For each of 8 point defects in crystals that contain zinc, the table gives the defect formation energy, gap between filled and empty levels and maximum atomic spin moment as calculated with PBEsol in Quantum ESPRESSO 7.5.

```
crystal    crystal structure                                                defect  defect formation energy (eV)  gap between filled and empty levels (eV)  max. spin moment of an atom (μB)
ZnCdSn2O6                 R3                          Cd vacancy, cell of 39 atoms                           5.7                                      0.00                               0.2
ZnSiN2                  P3m1                     Cu interstitial, cell of 37 atoms                           2.2                                      0.13                               0.2
MgZn2O3                   Cm            Mg vacancy (site 2 of 2), cell of 35 atoms                           8.3                                      0.00                               0.3
ZnCdO2                   R3m                          Cd vacancy, cell of 27 atoms                           4.6                                      0.00                               0.3
Mg3Zn4O7                 R3m            Zn vacancy (site 1 of 4), cell of 41 atoms                           5.7                                      0.00                               0.3
Zn2SiGeN4                 Pc                          Si vacancy, cell of 31 atoms                          11.4                                      0.00                               0.5
MgZnO2                  R-3m                      F interstitial, cell of 29 atoms                           1.8                                      0.88                               0.6
MnZnTe2                  R3m  Te vacancy (next to 3 Mn and 1 Zn), cell of 27 atoms                           3.1                                      0.34                               4.3
```

Where the defect formation energy is higher, the gap between filled and empty levels is mostly smaller. An exception to this is the Te vacancy in MnZnTe2. Its defect formation energy (3.1 eV) is higher than that of the Cu interstitial in ZnSiN2 (2.2 eV), yet its gap between filled and empty levels (0.34 eV) is larger than the 0.13 eV of the Cu interstitial in ZnSiN2. At the top of the defect formation energy range is the Si vacancy in Zn2SiGeN4 with 11.4 eV, and at the bottom is the F interstitial in MgZnO2 with 1.8 eV.